## Table of mean nearest-neighbour distance and surface energy: films that contain indium

For each of 11 films that contain indium, the table lists the mean nearest-neighbour distance and surface energy. These are computed values, obtained with SevenNet-l3i5 as implemented in SevenNet 0.13.0.

```
crystal            crystal structure    film  mean nearest-neighbour distance (Å)  surface energy (J/m²)
MgIn2N2(11-20)                  R-3m   5.0 Å                                 2.12                  1.046
YScInN3(11-20)                  P3m1   8.4 Å                                 2.20                  1.808
AlGaIn2As4(010)                   Cm   6.2 Å                                 2.52                  0.519
GaIn2Te2Se(11-20)               P3m1   6.3 Å                                 2.78                  0.192
GaIn4As4P(11-20)                 R3m   4.2 Å                                 2.56                  0.387
InSb(110)                zinc blende   9.4 Å                                 2.86                  0.272
ScAl2InO6(10-10)               P-3m1   5.6 Å                                 1.89                  0.851
In2Ge2O7(110)                   C2/m  16.0 Å                                 1.84                  0.763
Ga2In2SbAs3(010)                  Cm   8.4 Å                                 2.56                  0.357
MgAlInO4(11-20)                  R3m   8.2 Å                                 1.93                  1.135
In2AsP(11-20)                    R3m   4.2 Å                                 2.57                  0.422
```

No crystal in the table exceeds the mean nearest-neighbour distance of InSb(110), which is 2.86 Å, and none falls below that of In2Ge2O7(110), which is 1.84 Å. As a rule, the surface energy is lower where the mean nearest-neighbour distance is larger, though the rule is not strict. Compare YScInN3(11-20) with In2Ge2O7(110). The mean nearest-neighbour distance of YScInN3(11-20) is larger (2.20 Å against 1.84 Å), while its surface energy is higher (1.808 J/m² against 0.763 J/m²), contrary to the tendency.